Calculated values of density and lattice parameter a for crystals of the CsCl type that contain iridium

We calculated the density and lattice parameter a of 7 crystals of the CsCl type that contain iridium with PET-OMat-S as implemented in UPET 0.3.1, and the values are collected in the table. The values of mean atomic mass were taken from the formulas and were not part of the computed results.

```
crystal  mean atomic mass (u)  density (g/cm³)  a (Å)
PtIr                    193.7             20.9   3.13
LuIr                    183.6             16.2   3.35
CuIr                    127.9             16.1   2.98
GaIr                    131.0             15.2   3.06
InIr                    153.5             14.8   3.26
IrSi                    110.2             13.5   3.00
AlIr                    109.6             13.3   3.01
```

When the crystals were compared pairwise, the one with the larger lattice parameter a usually also had the higher mean atomic mass. For AlIr and CuIr, the relation was reversed: AlIr had the larger lattice parameter a (3.01 Å, compared with 2.98 Å), yet its mean atomic mass (109.6 u) was lower than that of CuIr (127.9 u). The lattice parameter a was largest for LuIr (3.35 Å) and smallest for CuIr (2.98 Å).